### Crystals that contain mercury: maximum zone-centre phonon frequency without LO shift and band gap

Here are 8 crystals that contain mercury, with their maximum zone-centre phonon frequency without LO shift and band gap as calculated with PBEsol using Quantum ESPRESSO.

| crystal | max. phonon at Γ, no LO shift (cm⁻¹) | band gap (eV) |
|---|---|---|
| HgPbO2 (R-3m) | 624 | 1.066 |
| Na4HgP2 (R-3m) | 339 | 0.922 |
| ZnHgS2 (R3m) | 325 | 0.319 |
| ZnCd2HgTe4 (P-4m2) | 175 | 0.277 |
| HgZnTe2 (P3m1) | 173 | 0.000 |
| CaHg5 (P6/mmm) | 157 | 0.000 |
| Hg2SeS (P4/mmm) | 206 | 0.000 |
| Hg2SeS (R3m) | 244 | 0.000 |

Where the band gap is larger, the maximum zone-centre phonon frequency without LO shift is mostly higher too. ZnCd2HgTe4 and Hg2SeS (R3m) go against this tendency. ZnCd2HgTe4 has the larger band gap (0.277 eV against 0.000 eV), yet its maximum zone-centre phonon frequency without LO shift is lower than that of Hg2SeS (R3m): 175 cm⁻¹ compared with 244 cm⁻¹.